The table below lists the defect formation energy and density of states near the Fermi level of 11 point defects in crystals that contain niobium, all calculated with PBE in SIESTA 5.4.2.

| crystal | crystal structure | defect | defect formation energy (eV) | DOS within 0.4 eV of the Fermi level (states/eV per atom) |
|---|---|---|---|---|
| NbPd2MoSi2 | Pmn2_1 | Pd vacancy (site 1 of 2), cell of 23 atoms | 1.615 | 0.54 |
| TaNbC | P2/m | C vacancy (next to 3 Nb and 3 Ta), cell of 23 atoms | 3.009 | 0.53 |
| Nb4AsP3 | Cm | Nb vacancy (site 2 of 4), cell of 23 atoms | 4.194 | 0.52 |
| TaNb2WC2 | P3m1 | Ta vacancy, cell of 23 atoms | 4.968 | 0.44 |
| NbCrN | P4/nmm | H interstitial, cell of 25 atoms | 0.272 | 0.41 |
| Ti2NbN3 | Immm | Nb vacancy, cell of 29 atoms | 1.482 | 0.40 |
| NbS2 | – | S vacancy, sheet, cell of 35 atoms | -0.204 | 0.40 |
| ScNbC2 | R-3m | Nb vacancy, −0.5% biaxial strain in the (0001) plane, cell of 27 atoms | 9.091 | 0.36 |
| Ti2NbCN2 | P3m1 | Ti vacancy (next to 6 N), cell of 23 atoms | 3.650 | 0.34 |
| Zr2Hf2NbN5 | R3m | N vacancy (next to 3 Nb and 3 Zr), cell of 39 atoms | 2.691 | 0.34 |
| NbN | WC type | N vacancy, cell of 35 atoms | 1.963 | 0.23 |

The density of states near the Fermi level and the defect formation energy do not appear to be related in any clear way for these crystals. If we split the table into the 4 crystals that contain carbon and the remaining ones, the mean defect formation energy is 5.179 eV for the first group and 1.716 eV for the second.

We treat every defect as neutral and compute its energy for atoms exchanged with the pure elements.